We calculated the Poisson's ratio, bulk modulus, density and Young's modulus of 7 crystals that contain selenium. The method was rVV10, and the runs were done in VASP.

```
crystal            Poisson's ratio  bulk modulus (GPa)  density (g/cm³)  Young's modulus (GPa)
WMoSe2S2 (P3m1)               0.24               54.98            6.958                   86.5
GeSnSe2 (P4/mmm)              0.24               51.83            5.497                   81.4
WMoSe6 (Amm2)                 0.25               35.01            6.073                   51.8
Al2Cd2Se5 (P-3m1)             0.31               40.33            4.856                   45.5
GeSe (Pnma)                   0.28               29.63            5.038                   39.9
SnSe (Pnma)                   0.28               28.67            5.662                   38.4
Ge4TeSe2S (Pm)                0.29               27.53            4.892                   34.7
```

In the table, WMoSe2S2 has the highest density. That value is 6.958 g/cm³. At the other end sits Al2Cd2Se5, with 4.856 g/cm³. The Poisson's ratio and the density tend to go opposite ways. A higher Poisson's ratio usually comes with a lower density. There can be exceptions. WMoSe6 and GeSnSe2 break the pattern. The Poisson's ratio of WMoSe6 is higher: 0.25 against 0.24. But its density is higher: 6.073 g/cm³ against 5.497 g/cm³.